This data set lists the density of states near the Fermi level and work function of 7 films with (0001) faces, all calculated with PBE in CP2K 2026.2. The crystal structures used here had already been relaxed with PBEsol before these calculations were run.

| crystal | crystal structure | film | DOS within 0.2 eV of the Fermi level (states/eV per atom) | work function (eV) |
|---|---|---|---|---|
| CuS(0001) | P6_3/mmc | 13.5 Å | 0.223 | 3.748 |
| Ru3Mo(0001) | P6_3/mmc | 6.5 Å | 1.034 | 4.808 |
| Lu(0001) | – | 13 Å, Lu at the surface | 2.197 | 3.185 |
| NbSi2(0001) | P6_422 | 4.4 Å | 0.560 | 4.523 |
| Zn(0001) | hcp | 16.2 Å | 0.200 | 4.168 |
| Ta2Co9W(0001) | R-3m | 18.4 Å | 1.131 | 4.721 |
| Ti3Pb(0001) | P6_3/mmc | 9.5 Å | 1.506 | 4.305 |

The densities of states near the Fermi level do not follow the work functions in any clear way across this set. Among the crystals listed, the highest density of states near the Fermi level belongs to Lu(0001) (2.197 states/eV per atom) and the lowest density of states near the Fermi level to Zn(0001) (0.200 states/eV per atom).